Crystals of four elements: Poisson's ratio, maximum zone-centre phonon frequency without LO shift and mean nearest-neighbour distance

Listed are 17 crystals of four elements and their Poisson's ratio, maximum zone-centre phonon frequency without LO shift and mean nearest-neighbour distance. The calculations used PET-OMat-S and were carried out in UPET.

| crystal | Poisson's ratio | max. phonon at Γ, no LO shift (cm⁻¹) | mean nearest-neighbour distance (Å) |
|---|---|---|---|
| MnCoNiPt (Pmmm) | 0.18 | 243 | 2.5911 |
| Fe3CoNi5Pt3 (Pmmm) | 0.24 | 272 | 2.5286 |
| NbCrW2N4 (P3m1) | 0.26 | 645 | 2.1495 |
| Pt2WSnS8 (C2/m) | 0.26 | 332 | 2.4316 |
| FeCoPdRh (Pmmm) | 0.27 | 227 | 2.6392 |
| GaTlAsP (Pmm2) | 0.27 | 294 | 2.5065 |
| Li2FeP2Te6 (P312) | 0.27 | 399 | 2.5672 |
| HgPb2Te2Se (I4/mmm) | 0.28 | 162 | 2.8453 |
| CrMoSe2C2 (P2/m) | 0.28 | 709 | 2.1162 |
| LiZnFe2As2 (Pmma) | 0.29 | 383 | 2.4270 |
| K4CdAsP (R3m) | 0.29 | 315 | 2.9753 |
| TaAl6Cu2Mo2 (Cm) | 0.31 | 361 | 2.6280 |
| KLiZrN2 (P-4m2) | 0.31 | 575 | 2.2633 |
| Mg3Zn2CdSe6 (P3m1) | 0.33 | 311 | 2.5481 |
| HfCrSiC (R3m) | 0.36 | 625 | 2.2126 |
| CoPtSiGe (P2_1) | 0.36 | 375 | 2.4089 |
| ScAlAsP (Cc) | 0.39 | 379 | 2.4629 |

The maximum zone-centre phonon frequency without LO shift mostly runs against the mean nearest-neighbour distance. A larger mean nearest-neighbour distance usually comes with a lower maximum zone-centre phonon frequency without LO shift. Not every crystal fits. Li2FeP2Te6 has the larger mean nearest-neighbour distance (2.5672 Å, against 2.4316 Å for Pt2WSnS8) but the higher maximum zone-centre phonon frequency without LO shift (399 cm⁻¹, against 332 cm⁻¹). The maximum zone-centre phonon frequency without LO shift ranges from 162 cm⁻¹ for HgPb2Te2Se to 709 cm⁻¹ for CrMoSe2C2. The mean maximum zone-centre phonon frequency without LO shift is 660 cm⁻¹ for the 3 crystals that contain chromium and 331 cm⁻¹ for all others.